The table below lists the surface energy and mean nearest-neighbour distance of 10 films that contain indium, as calculated with SevenNet-l3i5 in SevenNet.

| crystal | crystal structure | film | surface energy (J/m²) | mean nearest-neighbour distance (Å) |
|---|---|---|---|---|
| InSb(110) | zinc blende | 18.4 Å | 0.283 | 2.86 |
| In2SbAs(11-20) | R3m | 6.7 Å | 0.339 | 2.72 |
| AlIn2As3(11-20) | P3m1 | 6.4 Å | 0.482 | 2.57 |
| GaIn2As3(11-20) | P3m1 | 4.2 Å | 0.371 | 2.55 |
| AlGaIn2As4(010) | Cm | 8.3 Å | 0.493 | 2.52 |
| Zr2InC(10-10) | P6_3/mmc | 5.8 Å | 1.514 | 2.43 |
| InCuSe2(110) | I-42d | 6.2 Å | 0.293 | 2.43 |
| Cr2In(110) | I4/mmm | 4.3 Å | 1.779 | 2.43 |
| InN(001) | rock salt | 11.6 Å | 0.628 | 2.32 |
| Al2GaInN4(100) | I-4 | 11.5 Å | 2.377 | 1.90 |

Crystals with a higher surface energy are generally found to have a smaller mean nearest-neighbour distance, although the trend is not followed in every case. If AlIn2As3(11-20) is compared with InCuSe2(110), the tendency is seen to be reversed. The surface energy of AlIn2As3(11-20) (0.482 J/m²) is higher than that of InCuSe2(110) (0.293 J/m²), whereas its mean nearest-neighbour distance (2.57 Å) is larger than that of InCuSe2(110) (2.43 Å). A second departure from the trend is seen for Cr2In(110) and InN(001). Here the higher surface energy is held by Cr2In(110), at 1.779 J/m² as opposed to 0.628 J/m², whereas its mean nearest-neighbour distance of 2.43 Å is larger than the value of 2.32 Å calculated for InN(001).